Formation energy, mean nearest-neighbour distance and density across crystals that contain antimony

This table gives calculated formation energy, mean nearest-neighbour distance and density for 14 crystals that contain antimony. The calculations used PBE+D3(BJ) and were run in VASP. The mean atomic mass comes straight from the formula, not from the calculations.

```
crystal         structure  formation energy (eV/atom)  mean nearest-neighbour distance (Å)  density (g/cm³)  mean atomic mass (u)
NbBi2SbCl2           P3m1                      −0.309                                2.869              8.0                 117.3
Bi7SbTe12             R3m                      −0.218                                3.080              7.8                 155.8
TaSbC2             P6_3mc                       0.680                                2.099              7.7                  81.7
Bi2Sb4Te8Se            Cm                      −0.173                                2.997              7.0                 133.7
Bi3Sb4AsTe6Se6         Pm                      −0.227                                2.920              6.9                 121.4
InBiSbAsTe5Se          Pm                      −0.171                                2.922              6.9                 123.7
GaGeSnSb3Te8           Pm                      −0.076                                2.920              6.8                 117.7
BiSb3Br4O4           I4mm                      −1.227                                2.530              6.6                  79.8
BiSbSe2S              R3m                      −0.340                                2.810              6.6                 104.1
Sc3B5Sb8             P3m1                       0.220                                2.389              6.1                  72.7
Sc2Sb2Te5Se           R3m                      −0.715                                2.891              6.1                 105.0
KNbSb2O6             P4mm                      −1.740                                2.087              5.0                  47.2
CuSbCl2F2          Pmn2_1                      −1.237                                2.171              4.5                  49.0
NbSbCl8              Cmmm                      −1.031                                2.393              3.1                  49.8
```

The highest density belongs to NbBi2SbCl2 (8.0 g/cm³), the lowest density to NbSbCl8 (3.1 g/cm³). Ordering the crystals by rising mean atomic mass puts them roughly in order of rising density too.

GaGeSnSb3Te8 and TaSbC2 go against this. GaGeSnSb3Te8 has the higher mean atomic mass (117.7 u against 81.7 u), yet its density is lower (6.8 g/cm³ against 7.7 g/cm³). GaGeSnSb3Te8 has heavier atoms than TaSbC2, yet it is less dense. Its atoms just take up more space: 28.9 Å³ each for GaGeSnSb3Te8, 17.7 Å³ for TaSbC2.